**Point defects in crystals that contain antimony: distance to the site's neighbours and change in volume per atom**

Below, 14 point defects in crystals that contain antimony are listed together with their distance to the site's neighbours and change in volume per atom. All values were obtained from calculations with r2SCAN+rVV10 in the unnamed plane-wave code.

| crystal | crystal structure | defect | mean distance to neighbours (Å) | change in volume (%) |
|---|---|---|---|---|
| Ge2Sb2Te5 | P-3m1 | 5% Si | 2.9052 | -2.952 |
| Ga7Sb3As4 | R3 | Se-doped, cell of 28 atoms | 2.5746 | 1.968 |
| GaInSb2 | P3m1 | Zn-doped, cell of 36 atoms | 2.6093 | -1.841 |
| ScNiSb | half-Heusler | Co-doped, cell of 48 atoms | 2.5983 | -0.009 |
| BiSb5Te6Se3 | Cm | Si-doped, cell of 30 atoms | 2.7736 | -1.908 |
| Zr3Ni3Sb4 | I-43d | Ir-doped, cell of 40 atoms | 2.7120 | 1.160 |
| Sb2Te3 | R-3m | Ag-doped, cell of 35 atoms | 3.0224 | -2.099 |
| Al8SbAs7 | C2 | Zn-doped, cell of 32 atoms | 2.4817 | -0.223 |
| Sn2Sb2Te4S | P-3m1 | Pb-doped, cell of 36 atoms | 3.1816 | -0.434 |
| RhSb3 | Im-3 | 8.33% Pb | 2.8402 | 1.045 |
| Bi5SbTe3Se3 | P3m1 | 6.67% Co | 2.5829 | -2.487 |
| SnSb4Se7 | P-3m1 | P-doped, cell of 48 atoms | 2.8510 | -1.150 |
| GaSb | zinc blende | Cu-doped, cell of 32 atoms | 2.5040 | -1.284 |
| Al2Ga3InSb6 | P31m | Pb-doped, cell of 36 atoms | 2.9280 | 2.229 |

Within this set, the change in volume per atom gives no clear indication of the distance to the site's neighbours. Values of change in volume per atom extend from -2.952 %, calculated for Ge2Sb2Te5 with 5% Si, up to 2.229 %, calculated for Pb-doped Al2Ga3InSb6. The 5 crystals that contain tellurium have a mean change in volume per atom of -1.976 %, against 0.211 % for the remaining ones.